### Worked example: shear modulus, density and formation energy for crystals that contain lithium

The table lists 10 crystals that contain lithium together with their shear modulus, density and formation energy. All values were calculated with SevenNet-l3i5 in SevenNet 0.13.0.

| crystal | structure | shear modulus (GPa) | density (g/cm³) | formation energy (eV/atom) |
|---|---|---|---|---|
| LiTa2AgO6 | R3 | 55 | 8.0 | -2.3298 |
| Li2AlGaO4 | Pc | 50 | 3.3 | -2.3869 |
| Sr3LiTaO6 | R-3c | 48 | 5.7 | -2.8289 |
| Li2TaNbGe2O10 | P2_1/m | 45 | 4.8 | -2.2508 |
| Li4TaNb3Ge4O20 | Pm | 44 | 4.5 | -2.2158 |
| Li4AlGa2InO8 | C2 | 35 | 3.8 | -2.1019 |
| Li2TiAl | Heusler | 21 | 2.4 | 0.0804 |
| LiZr4CuS8 | F-43m | 19 | 3.9 | -1.4271 |
| Li3Mg2In2Ni | P-4m2 | 17 | 4.3 | -0.2439 |
| LiAg2AsO4 | I-42m | 11 | 5.4 | -0.9822 |

The highest shear modulus in the table belongs to LiTa2AgO6, at 55 GPa. The lowest belongs to LiAg2AsO4, at 11 GPa. Compare any two crystals in the table. In most cases, the one with the higher shear modulus has the lower formation energy. An example against the trend is LiTa2AgO6 compared with Sr3LiTaO6. With 55 GPa against 48 GPa, LiTa2AgO6 has the higher shear modulus. Its formation energy, however, is higher: -2.3298 eV/atom against -2.8289 eV/atom. The mean shear modulus depends on the group. It is 48 GPa for the 4 crystals that contain tantalum. It is 26 GPa for those that do not. A calculation like this cannot settle whether a crystal can be made. Several of the crystals here exist only on paper.